Table of density, volume per atom and formation energy for crystals that contain hydrogen

None of the values in this table are measured. The density, volume per atom and formation energy of these 10 crystals that contain hydrogen come from PBEsol calculations carried out in VASP 6.6.1. One column is not a result of the calculations at all: the mean atomic mass is given by the formula.

| crystal | structure | density (g/cm³) | volume per atom (Å³) | formation energy (eV/atom) | mean atomic mass (u) |
|---|---|---|---|---|---|
| HfH2 | fluorite | 11.75 | 8.5 | -0.577 | 60.2 |
| PbHF | half-Heusler | 7.75 | 16.2 | -0.916 | 75.7 |
| Cd2NiH4 | Cmmm | 6.87 | 9.9 | 0.111 | 41.1 |
| YGaAg2H8 | I-4 | 5.29 | 10.0 | 0.003 | 31.9 |
| Ba4Sr2H3N3 | C2/m | 5.11 | 20.8 | -0.645 | 64.1 |
| LiCuH2 | P4/mmm | 3.89 | 7.7 | -0.134 | 18.1 |
| InFeH2S4 | Amm2 | 3.81 | 16.4 | -0.289 | 37.6 |
| GaH3 | Fd-3m | 2.48 | 12.2 | 0.201 | 18.2 |
| SiH4 | Cmcm | 1.57 | 6.8 | 0.362 | 6.4 |
| NaLiH4N2 | Fdd2 | 1.42 | 9.0 | -0.480 | 7.7 |

Of all the crystals listed, HfH2 has the highest density (11.75 g/cm³) and NaLiH4N2 the lowest (1.42 g/cm³). You will see that density and mean atomic mass tend to rise together: where the density is higher, the mean atomic mass is mostly higher as well. Cd2NiH4 and Ba4Sr2H3N3 run against this: Cd2NiH4 has the higher density (6.87 g/cm³ against 5.11 g/cm³), yet its mean atomic mass is lower (41.1 u against 64.1 u). For Ba4Sr2H3N3 the atoms are heavier than for Cd2NiH4, but they also take up more room, 20.8 Å³ per atom against 9.9 Å³. Because density is mean atomic mass over volume per atom, the larger volume explains why Ba4Sr2H3N3 is the less dense of the two.